**Distance to the site's neighbours, change in volume per atom and maximum gap near the Fermi level for a set of point defects in crystals that contain sulfur**

Here we compare 11 point defects in crystals that contain sulfur. For each one the table gives the distance to the site's neighbours, change in volume per atom and maximum gap near the Fermi level. The values come from PBE+D3(BJ) calculations in the unnamed plane-wave code.

| crystal | crystal structure | defect | mean distance to neighbours (Å) | change in volume (%) | max. gap near the Fermi level (eV) |
|---|---|---|---|---|---|
| PtSnS4 | P-3m1 | 11.1% In, +2% biaxial strain in the (0001) plane | 2.6190 | -0.191 | 0.36 |
| ZrHfS4 | P-3m1 | Nb-doped, cell of 54 atoms | 2.4836 | -1.043 | 0.47 |
| WMoS4 | P-6m2 | 11.1% Sb, +2.25% biaxial strain in the (0001) plane | 2.5472 | -0.342 | 0.53 |
| WMo3S8 | Cm | Ta-doped, cell of 48 atoms | 2.4375 | -0.220 | 0.60 |
| W2SeS3 | P3m1 | V-doped, +1% biaxial strain in the (0001) plane, cell of 24 atoms | 2.3674 | -1.278 | 0.63 |
| GaS | R-3m | As-doped, +2.4% biaxial strain in the (0001) plane, cell of 64 atoms | 2.4272 | -0.690 | 0.68 |
| Ga3InSe3S | P3m1 | I-doped, cell of 32 atoms | 2.7831 | 1.529 | 0.70 |
| W3MoS8 | Pmm2 | Se-doped, cell of 24 atoms | 2.5215 | 0.928 | 0.80 |
| HfS2 | CdI2 type | In-doped, cell of 27 atoms | 2.6286 | -0.498 | 0.89 |
| Al4Se3S | P3m1 | Si-doped, cell of 32 atoms | 2.4060 | -1.878 | 0.99 |
| SnS2 | CdI2 type | Cl-doped, +1.6% biaxial strain in the (0001) plane, cell of 27 atoms | 2.7786 | 1.152 | 1.11 |

Cl-doped SnS2 has the largest maximum gap near the Fermi level in the table, at 1.11 eV. PtSnS4 with 11.1% In has the smallest, at 0.36 eV. We find no clear link between the distance to the site's neighbours and the maximum gap near the Fermi level in these crystals.